For 7 lead-doped crystals that contain silicon we calculated the change in volume per atom and gap between filled and empty levels with r2SCAN+rVV10 in the unnamed plane-wave code. The values are set out in the following table.

| crystal | crystal structure | defect | change in volume (%) | gap between filled and empty levels (eV) |
|---|---|---|---|---|
| SiSn6O8 | F-43m | Pb-doped, cell of 30 atoms | 0.5 | 1.453 |
| Si | diamond | Pb-doped, cell of 54 atoms | 1.3 | 0.637 |
| BaCuSi2P3 | P2_1/m | Pb-doped, cell of 28 atoms | 3.8 | 0.571 |
| CdSiP2 | I-42d | Pb-doped, cell of 40 atoms | 1.5 | 0.460 |
| GaCuSiO4 | Cc | Pb-doped, cell of 42 atoms | 3.9 | 0.000 |
| Si2GeSn | Pm | Pb-doped, +1.5% biaxial strain in the (010) plane, cell of 32 atoms | 0.2 | 0.000 |
| SiBi4Te7 | P-3m1 | Pb-doped, cell of 48 atoms | -0.7 | 0.000 |

Comparing gap between filled and empty levels with change in volume per atom across the table shows no obvious pattern.